Using Quantum ESPRESSO with PBEsol, we computed the density, minimum direct gap and volume per atom of 13 crystals of space group R3m. The table gives the values. The column for mean atomic mass came from the formula alone, not from the calculations.

| crystal | mean atomic mass (u) | density (g/cm³) | minimum direct gap (eV) | volume per atom (Å³) |
|---|---|---|---|---|
| Sb3AsSe3 | 96.73 | 5.54 | 1.198 | 29.0 |
| Al7Sb2As2P3 | 48.23 | 3.42 | 0.644 | 23.4 |
| LiCNO | 12.24 | 1.90 | 4.846 | 10.7 |
| AlGa3Sb4 | 90.40 | 5.23 | 0.162 | 28.7 |
| GaAgO2 | 52.40 | 6.57 | 1.145 | 13.2 |
| BaCaTi2O6 | 36.91 | 5.03 | 2.309 | 12.2 |
| LiZn5O3F5 | 34.06 | 4.98 | 1.889 | 11.4 |
| ZnSe | 72.18 | 5.36 | 1.249 | 22.3 |
| LiMg5O3F5 | 19.39 | 2.91 | 3.970 | 11.1 |
| Mg5TeS4 | 37.74 | 2.57 | 1.079 | 24.4 |
| ZnHg2PbTe4 | 148.02 | 6.95 | 0.246 | 35.3 |
| AlBiO3 | 56.79 | 8.53 | 2.804 | 11.1 |
| Sc4GaN5 | 31.96 | 3.89 | 2.518 | 13.6 |

As a tendency, a higher density went with a higher mean atomic mass in this table. Comparing GaAgO2 with AlGa3Sb4 gave an exception. GaAgO2 had a higher density, 6.57 g/cm³ against 5.23 g/cm³, and still a mean atomic mass that was lower, 52.40 u against 90.40 u.

AlGa3Sb4 came out less dense than GaAgO2 despite its heavier atoms. The reason was its larger volume per atom, 28.7 Å³ compared with 13.2 Å³. For the 3 crystals that contain lithium, the mean density came to 3.26 g/cm³, compared with 5.31 g/cm³ for the others. At the top of the range for density was AlBiO3 with 8.53 g/cm³. At the bottom was LiCNO with 1.90 g/cm³.